Crystals that contain aluminium: elastic constant C12, effective electron mass and elastic constant C13

Let's start with the table. It has 11 crystals that contain aluminium, and the elastic constant C12, effective electron mass and elastic constant C13 for each come from calculations with PBEsol in the unnamed code.

```
crystal      structure  C12 (GPa)  electron mass (mₑ)  C13 (GPa)
Al4GaAs5           R3m         45                0.10      36.91
Al2SbAs            R3m         38                0.10      33.10
Al3AgAs2Se2      P-4m2         33                0.12      54.01
AlGaCdSe4          I-4         24                0.15      30.74
AlInO3              R3        136                0.28      72.71
Na2AlGaS4          I-4         29                0.29      31.84
LiAl3As2Se2      P-4m2         20                0.36      36.60
Al4GaN5            R3m        120                0.38      83.26
LaYAl2O6         P-3m1        130                0.40     146.08
ScAl2InO6           R3        167                0.41      96.45
CaZrAl2O6       P4/mmm        119                0.59     112.94
```

So elastic constant C13 and elastic constant C12 tend to rise together, and a higher elastic constant C13 generally means a higher elastic constant C12. Not every crystal fits, though. CaZrAl2O6 has an elastic constant C13 of 112.94 GPa against 72.71 GPa for AlInO3, but its elastic constant C12, at 119 GPa, is lower than the 136 GPa of AlInO3.